# Calculated volume per atom and elastic constant C12 of crystals that contain bromine

The table below lists the volume per atom and elastic constant C12 of 7 crystals that contain bromine, calculated with SevenNet-l3i5 in SevenNet. Unlike the other columns, the mean atomic mass is derived from the formula rather than from the calculations.

| crystal | structure | mean atomic mass (u) | volume per atom (Å³) | C12 (GPa) |
|---|---|---|---|---|
| Cs4NbTlBr12 | R-3m | 99.32 | 41.16 | 5 |
| KPbBr3 | cubic perovskite | 97.20 | 42.51 | 6 |
| RbPbBr3 | cubic perovskite | 106.48 | 42.87 | 7 |
| K5Br4Cl | I4/mmm | 55.06 | 36.85 | 12 |
| KBrO4 | I4_1/a | 30.50 | 17.62 | 13 |
| Ti2PBr | P-6m2 | 51.65 | 16.64 | 22 |
| LiNiBrO6 | P312 | 26.84 | 10.84 | 84 |

- There is a general tendency for the elastic constant C12 to be lower when the volume per atom is larger.
- The tendency does not hold for RbPbBr3 and Cs4NbTlBr12: RbPbBr3 has the larger volume per atom of the two, 42.87 Å³ against 41.16 Å³, but its elastic constant C12, 7 GPa, is higher than that of Cs4NbTlBr12, 5 GPa.
- At 84 GPa, LiNiBrO6 has the highest elastic constant C12 in the table, and Cs4NbTlBr12, at 5 GPa, has the lowest.